**Longitudinal speed of sound, static permittivity and Debye temperature for a set of crystals that contain oxygen**

The data cover 9 crystals that contain oxygen. For each one the table gives the longitudinal speed of sound, static permittivity and Debye temperature. We calculated them with PBE, using VASP.

```
crystal           longitudinal speed of sound (km/s)  static relative permittivity  elastic Debye temperature (K)
SnSiO4 (Cc)                                     3.65                             5                         246.83
HfGeN2O (Cc)                                    4.89                             7                         310.74
BaScAlB2O7 (R3)                                 6.08                             7                         363.55
HfO2 (fluorite)                                 6.13                            39                         487.86
Hf2SiSnO8 (P2)                                  6.27                            21                         490.07
Zr3HfO8 (P2)                                    6.38                            28                         472.37
YAsO4 (I4_1/amd)                                6.47                            10                         474.81
Mg2SnO4 (spinel)                                6.99                            10                         552.73
TiSiN2O (Cc)                                    7.91                             9                         556.77
```

TiSiN2O has the highest longitudinal speed of sound in the table, 7.91 km/s. SnSiO4 has the lowest longitudinal speed of sound, 3.65 km/s. As a rule of thumb, a higher Debye temperature comes with a higher longitudinal speed of sound in this table. Some crystals do not follow it. The trend does not hold for HfO2 and Zr3HfO8. Debye temperature: 487.86 K for HfO2, 472.37 K for Zr3HfO8. Longitudinal speed of sound: 6.13 km/s for HfO2, 6.38 km/s for Zr3HfO8. So HfO2 has the higher Debye temperature, but its longitudinal speed of sound is lower.